## Density of states near the Fermi level, work function and surface energy of films with (100) faces that contain nitrogen

We calculated density of states near the Fermi level, work function and surface energy for 8 films with (100) faces that contain nitrogen. The method was PBE, and the program was VASP.

```json
[
  {"crystal": "TaVN2(100)", "crystal structure": "Imm2", "film": "7.2 Å", "DOS within 0.2 eV of the Fermi level (states/eV per atom)": 0.700, "work function (eV)": 4.3, "surface energy (J/m²)": 3.037},
  {"crystal": "TiTaN(100)", "crystal structure": "Cmmm", "film": "7.0 Å", "DOS within 0.2 eV of the Fermi level (states/eV per atom)": 0.900, "work function (eV)": 3.5, "surface energy (J/m²)": 2.262},
  {"crystal": "Ti3CN2(100)", "crystal structure": "P2_1/m", "film": "10.5 Å", "DOS within 0.2 eV of the Fermi level (states/eV per atom)": 0.411, "work function (eV)": 3.9, "surface energy (J/m²)": 2.904},
  {"crystal": "ZrTiN(100)", "crystal structure": "Pmn2_1", "film": "7.9 Å", "DOS within 0.2 eV of the Fermi level (states/eV per atom)": 0.866, "work function (eV)": 3.1, "surface energy (J/m²)": 2.234},
  {"crystal": "Nb2CN(100)", "crystal structure": "C2/m", "film": "6.7 Å", "DOS within 0.2 eV of the Fermi level (states/eV per atom)": 0.454, "work function (eV)": 3.4, "surface energy (J/m²)": 1.389},
  {"crystal": "Hf3Ti2N5(100)", "crystal structure": "C2/m", "film": "4.5 Å", "DOS within 0.2 eV of the Fermi level (states/eV per atom)": 0.533, "work function (eV)": 4.2, "surface energy (J/m²)": 2.446},
  {"crystal": "ZrTi5N6(100)", "crystal structure": "C2/m", "film": "19.5 Å", "DOS within 0.2 eV of the Fermi level (states/eV per atom)": 0.458, "work function (eV)": 3.0, "surface energy (J/m²)": 1.509},
  {"crystal": "AlCu2IN2(100)", "crystal structure": "I-4m2", "film": "5.7 Å", "DOS within 0.2 eV of the Fermi level (states/eV per atom)": 0.500, "work function (eV)": 5.0, "surface energy (J/m²)": 0.641}
]
```

The largest work function belongs to AlCu2IN2(100). The smallest belongs to ZrTi5N6(100). No clear pattern links the surface energy to the work function in this set. The mean work function is 3.5 eV among the 5 crystals that contain titanium. It is 4.2 eV among the others.